For 12 crystals that contain cadmium I have computed the volume per atom, band gap and density with SCAN+rVV10, using VASP. The results are collected in the table below.

```
crystal       structure  volume per atom (Å³)  band gap (eV)  density (g/cm³)
CdS         zinc blende                25.018           1.46              4.8
CdCN2              R-3m                13.068           2.68              4.8
CdSiAs2           I-42d                23.631           1.05              5.1
ZnCd2Te3           Imm2                32.084           1.11              5.8
CdSe           P6_3/mmc                27.096           0.59              5.9
CdAg2SiTe4        I-42m                30.608           0.49              5.9
CdS           rock salt                20.033           0.63              6.0
CdAg2GeTe4        I-42m                31.270           0.00              6.0
CdGeSe2          P4/mmm                22.259           0.00              6.4
CdPbAs2           I-42d                29.293           0.00              6.7
CdPbS2             C2/m                23.076           0.88              6.9
Cd6Mo             Fm-3m                20.945           0.00              8.7
```

There is a tendency, though not a strict one, for the band gap to decrease as the density increases. Consider CdPbS2 and CdAg2GeTe4. The density is 6.9 g/cm³ for CdPbS2 and 6.0 g/cm³ for CdAg2GeTe4, so CdPbS2 has the higher density. Its band gap, however, is larger: 0.88 eV, as against 0.00 eV.